**Maximum zone-centre phonon frequency without LO shift and lattice parameter a calculated for crystals of space group P-43m that contain germanium**

We consider 10 crystals of space group P-43m that contain germanium. Their maximum zone-centre phonon frequency without LO shift and lattice parameter a were calculated at the LDA level with VASP 6.6.1 and are listed in the table.

```
crystal,"max. phonon at Γ, no LO shift (cm⁻¹)",a (Å)
Si7Ge,501.1,5.440
Sr4GeBr4,163.6,7.001
TaSi3Ge4,359.5,5.603
Si3Ge5,404.2,5.558
Nb4GeC3,652.4,5.009
Ge5C3,616.0,4.850
Mg4GeBr4,274.1,6.326
Si4GeC3,660.8,4.638
Ta4GeC3,700.2,5.006
TiSi3Ge4,367.6,5.583
```

Of all entries, Sr4GeBr4 shows the largest lattice parameter a and Si4GeC3 the smallest, at 7.001 Å and 4.638 Å respectively. As a rule, though not without exceptions, the crystals with the higher maximum zone-centre phonon frequencies without LO shift show the smaller lattice parameters a.

An example that departs from the trend is Nb4GeC3. Its maximum zone-centre phonon frequency without LO shift of 652.4 cm⁻¹ lies above the 616.0 cm⁻¹ of Ge5C3, yet its lattice parameter a is larger: 5.009 Å against 4.850 Å. A mean lattice parameter a of 4.876 Å is found for the 4 crystals that contain carbon, compared with 5.918 Å for the rest.